Density, volume per atom and band gap, computed for crystals that contain fluorine

Below you'll find the density, volume per atom and band gap of 13 crystals that contain fluorine. Everything was calculated in VASP at the r2SCAN level. Just to be clear, the mean atomic mass comes from the formula, not from the calculations.

```
crystal           mean atomic mass (u)  density (g/cm³)  volume per atom (Å³)  band gap (eV)
TaO2F (P4/mmm)                      58              6.3                  15.2          1.963
ZnF2 (fluorite)                     34              5.5                  10.4          4.232
Nb2O2F3 (C2/c)                      39              5.1                  12.9          0.000
CsRbSnI5F (Imm2)                   110              4.2                  43.6          0.997
Cs2SBrF6 (Fm-3m)                    49              3.8                  21.5          0.000
K2SnF6 (P-3m1)                      35              3.8                  15.2          6.321
K2AgSbF6 (Fm-3m)                    42              3.8                  18.6          2.304
KAsF6 (R-3)                         29              3.5                  13.6          6.346
CsAlF4 (I-4m2)                      39              3.4                  19.1          7.667
BeF2 (fluorite)                     16              3.4                   7.7          7.341
K2MnF6 (Fm-3m)                      27              3.1                  14.8          3.522
K2TeBrF6 (Fm-3m)                    40              2.8                  23.6          0.000
Na3ScF6 (Fm-3m)                     23              2.7                  14.2          6.630
```

Mean atomic mass and band gap mostly pull in opposite directions in this table. One exception is CsAlF4 against K2MnF6: CsAlF4 has the higher mean atomic mass (39 u versus 27 u), but its band gap is larger, 7.667 eV versus 3.522 eV.